# The bulk modulus, density and density of states near the Fermi level of crystals of space group I-4m2

We calculated the bulk modulus, density and density of states near the Fermi level of 17 crystals of space group I-4m2. The method was PBEsol, and the program was the unnamed code. The results fill the table below.

| crystal | bulk modulus (GPa) | density (g/cm³) | DOS within 0.2 eV of the Fermi level (states/eV per atom) |
|---|---|---|---|
| ZrTi2WC4 | 289.94 | 8.20 | 0.316 |
| Zr2HfAlN4 | 262.71 | 8.34 | 0.203 |
| Ti4CN2 | 240.55 | 5.10 | 0.658 |
| TaWO4 | 225.33 | 10.67 | 0.224 |
| NbWO4 | 219.80 | 8.50 | 0.234 |
| TiPtRuSi2 | 200.20 | 8.91 | 0.516 |
| TiWO4 | 195.40 | 7.59 | 0.304 |
| SiC | 184.99 | 3.16 | 0.216 |
| CaCoNiSi2 | 118.51 | 4.85 | 0.728 |
| PdSiGe | 112.84 | 6.81 | 0.520 |
| InCuAg2 | 112.58 | 9.96 | 0.290 |
| ThGaSi | 109.37 | 8.78 | 0.693 |
| LaCuAuGe2 | 106.36 | 9.52 | 0.267 |
| CaCoNiSn2 | 79.83 | 6.66 | 0.668 |
| SrZnCuGe2 | 73.61 | 6.43 | 0.234 |
| Ga3Sb2N | 69.91 | 5.95 | 0.323 |
| BaMgAgGe2 | 57.32 | 6.02 | 0.264 |

Knowing the density of a crystal in this table tells you little about its bulk modulus. Group the crystals by whether they contain carbon. The 3 that do have a mean density of 5.49 g/cm³. The others have 7.79 g/cm³.